The table below gives the net spin moment per atom and mean nearest-neighbour distance of 12 crystals that contain cobalt, calculated with PBE in Quantum ESPRESSO 7.5.

| crystal | structure | net moment per atom (μB) | mean nearest-neighbour distance (Å) |
|---|---|---|---|
| Cr2TlCo | Heusler | 1.981 | 2.745 |
| MnCo2RuPb2 | P-3m1 | 0.934 | 2.676 |
| Y2AlCo2As | P4mm | 0.071 | 2.592 |
| AlCoCu2 | P-3m1 | 0.000 | 2.572 |
| Al2Co2Pt | I4/mmm | 0.534 | 2.520 |
| Fe2CoPd | P4/mmm | 1.948 | 2.516 |
| FeCo3Ni3Pt | P4mm | 1.297 | 2.515 |
| TaCo2 | cubic Laves | 0.246 | 2.512 |
| Fe13Co3 | P4/mmm | 2.354 | 2.465 |
| MnCoGe | P6_3/mmc | 1.057 | 2.426 |
| CoPd3B2 | Fmm2 | 0.209 | 2.277 |
| LiCoF4 | I4_1/amd | 0.667 | 1.842 |

The values of net spin moment per atom span the interval between AlCoCu2, with 0.000 μB, and Fe13Co3, with 2.354 μB. Within this set of crystals, the mean nearest-neighbour distance cannot be read off from the net spin moment per atom.